# Computed density and volume per atom for crystals of three elements

Below are 13 crystals of three elements with their density and volume per atom, calculated with CHGNet 0.3.0 using the chgnet package.

| crystal | structure | density (g/cm³) | volume per atom (Å³) |
|---|---|---|---|
| TiVN2 | C2/m | 5.685 | 9.26 |
| ZnSiO3 | C2/m | 4.781 | 9.83 |
| Nb2VN3 | Cm | 7.474 | 10.32 |
| HfTi3O8 | C2/m | 5.581 | 11.16 |
| LuVO4 | I4_1/a | 6.901 | 11.63 |
| HfSn3O8 | P2/m | 7.261 | 12.63 |
| NbGaO4 | C2/m | 4.813 | 13.03 |
| TiSO | half-Heusler | 3.929 | 13.52 |
| ScBiO3 | R3c | 7.139 | 14.04 |
| Co2CuS4 | spinel | 4.807 | 15.28 |
| ZrTiSi2 | Pmc2_1 | 4.902 | 16.54 |
| HfPbN2 | P4/nmm | 10.213 | 16.82 |
| AlAgS2 | P6_3/mmc | 4.145 | 19.93 |

- The density does not follow the volume per atom in any clear way.
- A quick rule: density equals the mean atomic mass divided by the volume per atom. Multiply by 1.6605 to go from u per Å³ to g/cm³.
- The highest density belongs to HfPbN2 (10.213 g/cm³), the lowest density to TiSO (3.929 g/cm³).
- Crystals that contain nitrogen (3 of them) average 7.791 g/cm³ in density, against 5.426 g/cm³ for the remainder.
- ZrTiSi2 and HfPbN2 have nearly the same volume per atom (16.54 Å³ and 16.82 Å³) but clearly different density (4.902 g/cm³ and 10.213 g/cm³).